For 11 crystals of space group R-3m, the table gives the minimum direct gaps. These are calculated values, obtained with PBEsol in SIESTA 5.4.2. The mean atomic mass in the table is taken from the formula, not from the calculations.

```
crystal  minimum direct gap (eV)  mean atomic mass (u)
Pb4SeS3                      0.3                125.49
MgPbSe2                      0.9                 97.36
YTeF                         0.7                 78.50
CdPbF4                       3.8                 65.93
LaOF                         4.3                 57.97
ZrHfO4                       3.6                 55.62
BaTiF6                       4.6                 37.40
SrLi4P2                      1.8                 25.33
CaMgO2                       4.3                 24.10
NaScF4                       6.3                 23.99
LiScF4                       6.0                 21.31
```

Crystals with a larger minimum direct gap tend to have a lower mean atomic mass, though the trend has exceptions. LaOF runs against this trend. Its minimum direct gap is larger than that of SrLi4P2 (4.3 eV against 1.8 eV), yet its mean atomic mass is higher (57.97 u against 25.33 u). The minimum direct gap spans a range from 0.3 eV for Pb4SeS3 up to 6.3 eV for NaScF4, which mark the smallest and largest values in the set. The 3 crystals that contain lead have a mean minimum direct gap of 1.7 eV. The others average 3.9 eV.